### Computed values for crystals that contain germanium: longitudinal speed of sound and elastic constant C11

This table covers 7 crystals that contain germanium. For each, the longitudinal speed of sound and elastic constant C11 were computed with MACE-MPA-0+D3(BJ). MACE was used.

```
crystal	structure	longitudinal speed of sound (km/s)	C11 (GPa)
Cd2SiGeN4	I-4	6.21	240.0
MgGeN2	R3m	7.14	248.8
ZrNiGe	half-Heusler	5.98	257.6
MgGeO3	R-3c	6.74	258.6
Mg4SiGeO8	F-43m	8.85	286.8
GeO2	rutile	8.07	293.5
Si3Ge3N8	R3	9.06	410.1
```

Of all entries, the longitudinal speed of sound of Si3Ge3N8 is highest (9.06 km/s). That of ZrNiGe is lowest (5.98 km/s). In most cases, a higher longitudinal speed of sound goes with a higher elastic constant C11. Exceptions may occur. Against this tendency, the elastic constant C11 of Cd2SiGeN4 (240.0 GPa) is lower than that of ZrNiGe (257.6 GPa), although Cd2SiGeN4 has a higher longitudinal speed of sound (6.21 km/s against 5.98 km/s). Of these crystals, 3 contain silicon. Their mean longitudinal speed of sound is 8.04 km/s. For the others, it is 6.98 km/s.